Each of the 10 crystals of space group P-4m2 in the table was calculated with PBE+D3(BJ) in GPAW, and the table gives the resulting volume per atom and maximum zone-centre phonon frequency without LO shift.

```json
[
  {"crystal": "CdHgI2Br2", "volume per atom (Å³)": 36.7, "max. phonon at Γ, no LO shift (cm⁻¹)": 168.9},
  {"crystal": "Cd2TeSe", "volume per atom (Å³)": 31.3, "max. phonon at Γ, no LO shift (cm⁻¹)": 170.3},
  {"crystal": "ZnHgI4", "volume per atom (Å³)": 37.9, "max. phonon at Γ, no LO shift (cm⁻¹)": 197.8},
  {"crystal": "AlGaBi2", "volume per atom (Å³)": 32.0, "max. phonon at Γ, no LO shift (cm⁻¹)": 291.1},
  {"crystal": "MgHgI4", "volume per atom (Å³)": 39.9, "max. phonon at Γ, no LO shift (cm⁻¹)": 299.6},
  {"crystal": "LiAlBr4", "volume per atom (Å³)": 24.5, "max. phonon at Γ, no LO shift (cm⁻¹)": 322.4},
  {"crystal": "GaAlSb2", "volume per atom (Å³)": 28.9, "max. phonon at Γ, no LO shift (cm⁻¹)": 329.4},
  {"crystal": "Ga2SbP", "volume per atom (Å³)": 24.5, "max. phonon at Γ, no LO shift (cm⁻¹)": 331.1},
  {"crystal": "Al3InSb2As2", "volume per atom (Å³)": 27.1, "max. phonon at Γ, no LO shift (cm⁻¹)": 352.3},
  {"crystal": "Al2SbP", "volume per atom (Å³)": 24.3, "max. phonon at Γ, no LO shift (cm⁻¹)": 393.8}
]
```

Crystals with a larger volume per atom tend to have a lower maximum zone-centre phonon frequency without LO shift, though not in every case. The comparison of MgHgI4 with Cd2TeSe runs against the tendency: the volume per atom of MgHgI4 is larger (39.9 Å³ against 31.3 Å³), whereas its maximum zone-centre phonon frequency without LO shift is higher (299.6 cm⁻¹ against 170.3 cm⁻¹). The volume per atom ranges from 24.3 Å³ for Al2SbP to 39.9 Å³ for MgHgI4. Averaged over the 3 crystals that contain iodine, the volume per atom is 38.2 Å³, while the remaining crystals average 27.5 Å³.